Mean nearest-neighbour distance, maximum zone-centre phonon frequency without LO shift and minimum optical phonon frequency of crystals of space group Pnma

The table below lists the mean nearest-neighbour distance, maximum zone-centre phonon frequency without LO shift and minimum optical phonon frequency of 8 crystals of space group Pnma, all calculated with HSE06+D3 in VASP.

| crystal | mean nearest-neighbour distance (Å) | max. phonon at Γ, no LO shift (cm⁻¹) | min. optical phonon at Γ (cm⁻¹) |
|---|---|---|---|
| CO2 | 1.162 | 2479.09 | 51.4 |
| HgO | 2.029 | 620.22 | 36.5 |
| CO | 1.132 | 2235.44 | 34.7 |
| Sb2S3 | 2.485 | 361.05 | 18.8 |
| Sb2Se3 | 2.623 | 241.07 | 15.1 |
| Te2C | 1.898 | 1137.94 | 10.1 |
| SeC | 1.659 | 1101.88 | -25.8 |
| H4CSN2 | 1.139 | 3599.30 | -41.6 |

Looking at the mean nearest-neighbour distance, the extremes are Sb2Se3 at 2.623 Å and CO at 1.132 Å. There is a general tendency for the maximum zone-centre phonon frequency without LO shift to be lower where the mean nearest-neighbour distance is larger, with some exceptions. This does not hold for CO2 and CO: the mean nearest-neighbour distance of CO2 is larger (1.162 Å compared with 1.132 Å), but its maximum zone-centre phonon frequency without LO shift is higher, 2479.09 cm⁻¹ against 2235.44 cm⁻¹. For CO and H4CSN2 the mean nearest-neighbour distance is practically the same (1.132 Å and 1.139 Å), whereas the maximum zone-centre phonon frequency without LO shift comes out at 2235.44 cm⁻¹ and 3599.30 cm⁻¹ respectively. Keep in mind that a negative value in this phonon table is really an imaginary frequency. An imaginary frequency indicates that the structure is unstable in this form.